Computed defect formation energy and gap between filled and empty levels of point defects in crystals that contain carbon

Below are 15 point defects in crystals that contain carbon. For each one, the table shows the defect formation energy and gap between filled and empty levels that come out of our r2SCAN calculations in GPAW.

| crystal | crystal structure | defect | defect formation energy (eV) | gap between filled and empty levels (eV) |
|---|---|---|---|---|
| Na2PtC2 | P-3m1 | Pt vacancy, cell of 29 atoms | 1.83 | 0.685 |
| CaCO3 | R-3c | Ca vacancy, cell of 39 atoms | 10.82 | 0.000 |
| TiSi4C5 | Cm | C-on-Si antisite (site 4 of 4), cell of 30 atoms | 4.01 | 1.614 |
| Si2C3 | I-4m2 | He interstitial, cell of 51 atoms | 3.40 | 1.850 |
| Si2PbC3 | P3m1 | C vacancy (site 4 of 6), cell of 35 atoms | 4.18 | 0.000 |
| Si5SnC6 | P31m | C-on-Si antisite (site 2 of 2), cell of 36 atoms | 3.56 | 2.567 |
| Y2CS | R-3m | Y vacancy, cell of 27 atoms | 7.53 | 0.000 |
| C | diamond | C vacancy, cell of 53 atoms | 6.45 | 0.000 |
| SiCO4 | P2_1 | O vacancy (site 3 of 4), cell of 23 atoms | 5.10 | 6.080 |
| MgCO3 | R-3c | O vacancy, cell of 39 atoms | 5.28 | 3.832 |
| SiGe2C3 | Cm | C vacancy (site 1 of 3), cell of 35 atoms | 2.04 | 0.000 |
| GeC7 | P-43m | Ge-on-C antisite (next to 3 C and 1 Ge), cell of 64 atoms | 5.25 | 1.904 |
| TiSiC2 | P3m1 | C-on-Si antisite (site 2 of 2), cell of 32 atoms | 5.00 | 1.083 |
| Si7SnC8 | Pm | Si vacancy (site 5 of 7), cell of 31 atoms | 6.65 | 0.516 |
| GeC | P6_3mc | Ge-on-C antisite (site 1 of 2), cell of 32 atoms | 2.80 | 1.220 |

The defect formation energy runs from 1.83 eV for the Pt vacancy in Na2PtC2 up to 10.82 eV for the Ca vacancy in CaCO3. Sorting by gap between filled and empty levels doesn't sort the crystals by defect formation energy in any clear way.

The defect energies we give are for neutral defects, with atoms exchanged with the pure elements.